Below are 15 crystals that contain indium with their elastic constant C11 and minimum optical phonon frequency. The values were calculated with MACE-MPA-0, using MACE 0.3.16.

```json
[
  {"crystal": "In7As2P5 (R3m)", "C11 (GPa)": 105.3, "min. optical phonon at Γ (cm⁻¹)": 27.3},
  {"crystal": "In6SbAs4P (R3)", "C11 (GPa)": 79.7, "min. optical phonon at Γ (cm⁻¹)": 45.1},
  {"crystal": "Al2Ga2InSb5 (R3m)", "C11 (GPa)": 84.0, "min. optical phonon at Γ (cm⁻¹)": 29.5},
  {"crystal": "InAgPt6 (P4/mmm)", "C11 (GPa)": 228.4, "min. optical phonon at Γ (cm⁻¹)": 64.3},
  {"crystal": "AlIn3SbN3 (R3m)", "C11 (GPa)": 139.4, "min. optical phonon at Γ (cm⁻¹)": 79.0},
  {"crystal": "Ti12In2SiSn (P-6m2)", "C11 (GPa)": 146.1, "min. optical phonon at Γ (cm⁻¹)": 78.0},
  {"crystal": "InFeNiO4 (R3m)", "C11 (GPa)": 192.7, "min. optical phonon at Γ (cm⁻¹)": 92.5},
  {"crystal": "InCuPd (P3m1)", "C11 (GPa)": 198.8, "min. optical phonon at Γ (cm⁻¹)": 71.8},
  {"crystal": "NbIn7 (Im-3m)", "C11 (GPa)": 42.4, "min. optical phonon at Γ (cm⁻¹)": -43.9},
  {"crystal": "LiInSe (P4/mmm)", "C11 (GPa)": 36.5, "min. optical phonon at Γ (cm⁻¹)": -41.2},
  {"crystal": "AlIn4SbP4 (I-4)", "C11 (GPa)": 101.5, "min. optical phonon at Γ (cm⁻¹)": 64.8},
  {"crystal": "CaIn2Si2 (P4mm)", "C11 (GPa)": 43.7, "min. optical phonon at Γ (cm⁻¹)": 73.1},
  {"crystal": "LaInTeO (R3m)", "C11 (GPa)": 101.1, "min. optical phonon at Γ (cm⁻¹)": 48.9},
  {"crystal": "Ga2In2Sb3P (R3m)", "C11 (GPa)": 80.3, "min. optical phonon at Γ (cm⁻¹)": 32.1},
  {"crystal": "Zr2InB (P6_3/mmc)", "C11 (GPa)": 137.9, "min. optical phonon at Γ (cm⁻¹)": 51.2}
]
```

As a tendency, a higher elastic constant C11 goes with a higher minimum optical phonon frequency. An exception is In7As2P5: its elastic constant C11 is higher than that of CaIn2Si2 (105.3 GPa against 43.7 GPa), yet its minimum optical phonon frequency is lower (27.3 cm⁻¹ against 73.1 cm⁻¹).

One point on the phonon frequencies: the negative values are imaginary frequencies, which means this form of the structure is not stable.